## Results for films with (100) faces: ionisation energy, minimum direct gap and electron affinity

I used GPAW with PBE0@PBE to calculate the ionisation energy, minimum direct gap and electron affinity for 9 films with (100) faces. The table gives the values I obtained. The crystal structures used here had already been relaxed with PBEsol.

```
crystal        crystal structure             film  ionisation energy (eV)  minimum direct gap (eV)  electron affinity (eV)
GeSnO4(100)              P-42_1m            4.6 Å                   10.20                     5.10                    5.17
SiGeO4(100)               Pmn2_1            4.2 Å                    8.94                     2.79                    6.16
HfMoO5(100)               Pmn2_1            3.8 Å                    8.34                     5.20                    3.43
LiGaS2(100)               Pna2_1            9.8 Å                    7.22                     4.38                    2.84
TeSe5(100)                    C2            5.3 Å                    6.48                     2.18                    4.98
ZrHfO4(100)                 Pmmn            5.4 Å                    6.21                     5.06                    1.15
Cd4HgTe5(100)                I-4           20.5 Å                    5.93                     1.97                    3.96
Si2Ge3Sn(100)              I-4m2  4.1 Å, H-capped                    5.42                     2.85                    2.57
Cs2S3(100)                Cmc2_1           11.4 Å                    5.32                     3.30                    2.02
```

As far as I can see, the ionisation energy tends to be higher where the electron affinity is larger, with some exceptions. For TeSe5(100) and HfMoO5(100), the relation is reversed. The electron affinity of TeSe5(100) is larger (4.98 eV against 3.43 eV), but its ionisation energy is lower (6.48 eV against 8.34 eV). At the top of the range for ionisation energy is GeSnO4(100) with 10.20 eV, and at the bottom is Cs2S3(100) with 5.32 eV.